The change in volume per atom, density of states near the Fermi level and distance to the site's neighbours of point defects in crystals that contain boron, as calculated

The table below gives the change in volume per atom, density of states near the Fermi level and distance to the site's neighbours of 8 point defects in crystals that contain boron, as calculated with r2SCAN in GPAW.

```json
[
  {"crystal": "YRu3B2", "crystal structure": "P6/mmm", "defect": "25% P", "change in volume (%)": 4.959, "DOS within 0.4 eV of the Fermi level (states/eV per atom)": 0.51, "mean distance to neighbours (Å)": 2.2788},
  {"crystal": "Ru2B3", "crystal structure": "P6_3/mmc", "defect": "16.7% C", "change in volume (%)": 0.825, "DOS within 0.4 eV of the Fermi level (states/eV per atom)": 0.45, "mean distance to neighbours (Å)": 1.6380},
  {"crystal": "TaB2", "crystal structure": "P6/mmm", "defect": "12.5% Nb", "change in volume (%)": 0.117, "DOS within 0.4 eV of the Fermi level (states/eV per atom)": 0.30, "mean distance to neighbours (Å)": 2.4387},
  {"crystal": "WB2", "crystal structure": "P6_3/mmc", "defect": "25% Ta", "change in volume (%)": 1.602, "DOS within 0.4 eV of the Fermi level (states/eV per atom)": 0.25, "mean distance to neighbours (Å)": 2.3933},
  {"crystal": "VB2", "crystal structure": "P6/mmm", "defect": "25% W", "change in volume (%)": 3.262, "DOS within 0.4 eV of the Fermi level (states/eV per atom)": 0.39, "mean distance to neighbours (Å)": 2.3337},
  {"crystal": "LaIr3B2", "crystal structure": "P6/mmm", "defect": "25% Ba", "change in volume (%)": 0.397, "DOS within 0.4 eV of the Fermi level (states/eV per atom)": 0.26, "mean distance to neighbours (Å)": 3.2188},
  {"crystal": "MoB2", "crystal structure": "P6_3/mmc", "defect": "12.5% C", "change in volume (%)": -0.802, "DOS within 0.4 eV of the Fermi level (states/eV per atom)": 0.41, "mean distance to neighbours (Å)": 1.7018},
  {"crystal": "HfB2", "crystal structure": "P6/mmm", "defect": "25% Mg", "change in volume (%)": -0.651, "DOS within 0.4 eV of the Fermi level (states/eV per atom)": 0.14, "mean distance to neighbours (Å)": 2.5095}
]
```

Of all crystals listed, YRu3B2 with 25% P has the highest density of states near the Fermi level, at 0.51 states/eV per atom, and HfB2 with 25% Mg the lowest, at 0.14 states/eV per atom. A tendency can be seen for the density of states near the Fermi level to be lower where the distance to the site's neighbours is larger. This does not hold for YRu3B2 with 25% P and Ru2B3 with 16.7% C. The distance to the site's neighbours of YRu3B2 with 25% P is larger (2.2788 Å against 1.6380 Å), but its density of states near the Fermi level is higher, at 0.51 states/eV per atom against 0.45 states/eV per atom.